### Results for crystals of space group I4/m: mean nearest-neighbour distance and density

The table below lists the mean nearest-neighbour distance and density of 12 crystals of space group I4/m, calculated with CHGNet 0.3.0 in the chgnet package. Mean atomic masses are included for reference. They follow from the formula and are not outputs of the calculations.

| crystal | mean nearest-neighbour distance (Å) | mean atomic mass (u) | density (g/cm³) |
|---|---|---|---|
| Li4NbO4 | 1.9451 | 20.52 | 3.080 |
| Ca2ScVO6 | 2.0270 | 27.20 | 3.814 |
| Sr2MgMoO6 | 2.0960 | 39.15 | 5.084 |
| Sr2MgWO6 | 2.1026 | 47.94 | 6.167 |
| ZrTi4N5 | 2.1078 | 35.27 | 5.766 |
| Sr2TiMoO6 | 2.1142 | 41.51 | 5.368 |
| Ti5CN4 | 2.1234 | 30.74 | 5.264 |
| Sr2ZrTiO6 | 2.1267 | 41.03 | 5.121 |
| BaSnO3 | 2.1330 | 60.81 | 5.636 |
| HfRuPb2O6 | 2.1489 | 79.00 | 9.787 |
| CrAu4 | 2.8571 | 167.98 | 15.964 |
| Zr5Te4 | 2.9476 | 107.39 | 6.905 |

There is a general tendency for the mean atomic mass to be higher in crystals with a larger mean nearest-neighbour distance. The tendency does not hold for Ti5CN4 and Sr2MgWO6: with 2.1234 Å the mean nearest-neighbour distance of Ti5CN4 is larger than the 2.1026 Å of Sr2MgWO6, while the mean atomic mass of Ti5CN4, 30.74 u, is lower than that of Sr2MgWO6, 47.94 u. No crystal in the table exceeds the mean nearest-neighbour distance of Zr5Te4, which is 2.9476 Å, and none falls below that of Li4NbO4, which is 1.9451 Å.